## Table of band gaps, crystals of space group R3m

The table below lists the band gaps of 9 crystals of space group R3m, calculated with PBE in FLEUR. The structures used here are those obtained from a relaxation with PBEsol. The mean atomic mass is derived from the formula alone and does not come from the calculations.

```
crystal      band gap (eV)  mean atomic mass (u)
Al2O3                 4.19                  20.4
KNbO3                 2.19                  36.0
InGaZnO4              1.28                  44.8
Zn4CdS5               1.67                  53.4
ZnBeSe2               2.36                  58.1
ZrTaCN                0.00                  74.5
Cu2Ag3PdSn2           0.00                  99.3
Zn2AuPtGe2            0.00                 111.3
W3Mo4                 0.00                 133.6
```

Crystals with a larger band gap tend to have a lower mean atomic mass. The tendency does not hold for ZnBeSe2 and InGaZnO4. Although the band gap of ZnBeSe2 is larger (2.36 eV, compared with 1.28 eV), its mean atomic mass of 58.1 u is higher than the 44.8 u of InGaZnO4. Of the crystals in the table, 3 contain oxygen. Their mean band gap is 2.55 eV, while that of the other crystals is 0.67 eV.

It is known that PBE tends to give band gaps below the measured values.